Table of density, band gap and volume per atom for crystals that contain selenium

The table below lists the density, band gap and volume per atom of 11 crystals that contain selenium, all calculated with PBE in SIESTA.

```json
[
  {"crystal": "Pd4Se (P-42_1c)", "density (g/cm³)": 10.209, "band gap (eV)": 0.0, "volume per atom (Å³)": 16.4},
  {"crystal": "Zr3HfSe8 (I-42m)", "density (g/cm³)": 6.065, "band gap (eV)": 0.6, "volume per atom (Å³)": 24.7},
  {"crystal": "CoPd3Te2Se2 (P3m1)", "density (g/cm³)": 8.269, "band gap (eV)": 0.0, "volume per atom (Å³)": 19.9},
  {"crystal": "Mg5TeSeS3 (R3m)", "density (g/cm³)": 2.664, "band gap (eV)": 1.2, "volume per atom (Å³)": 26.4},
  {"crystal": "Cu2HgSnSe4 (I-42m)", "density (g/cm³)": 6.162, "band gap (eV)": 0.0, "volume per atom (Å³)": 25.7},
  {"crystal": "CaOsSeO2 (P4/mmm)", "density (g/cm³)": 6.712, "band gap (eV)": 0.0, "volume per atom (Å³)": 16.9},
  {"crystal": "Pd2Te2SeS (Pm)", "density (g/cm³)": 7.260, "band gap (eV)": 0.0, "volume per atom (Å³)": 22.1},
  {"crystal": "Ba2SeS (P4/mmm)", "density (g/cm³)": 4.512, "band gap (eV)": 2.4, "volume per atom (Å³)": 35.5},
  {"crystal": "Na3CaLuSe4 (P-43m)", "density (g/cm³)": 3.585, "band gap (eV)": 2.3, "volume per atom (Å³)": 30.9},
  {"crystal": "Mn2TeSe (P4/mmm)", "density (g/cm³)": 5.922, "band gap (eV)": 0.6, "volume per atom (Å³)": 22.2},
  {"crystal": "Cu2Se (F-43m)", "density (g/cm³)": 6.797, "band gap (eV)": 0.0, "volume per atom (Å³)": 16.8}
]
```

As a rule, though with exceptions, the density is lower where the volume per atom is larger. This does not hold for CoPd3Te2Se2 and Cu2Se, though: the volume per atom of CoPd3Te2Se2 is larger (19.9 Å³ compared with 16.8 Å³), yet its density is higher than that of Cu2Se (8.269 g/cm³ compared with 6.797 g/cm³). CoPd3Te2Se2 has the larger volume per atom, yet it is the denser of the two. The reason is its heavier atoms: a mean atomic mass of 98.92 u against 68.69 u for Cu2Se. Density is mean atomic mass over volume per atom, so the heavier atoms more than make up for the extra room. Splitting the table: 3 crystals contain sulfur, and their mean volume per atom is 28.0 Å³, against 21.7 Å³ for the remaining ones. Ba2SeS has the largest volume per atom in the table at 35.5 Å³, and Pd4Se the smallest at 16.4 Å³.

Keep in mind that PBE usually gives band gaps below the measured ones. Expect the densities here to be slightly low: PBE usually puts volumes a bit above measured values.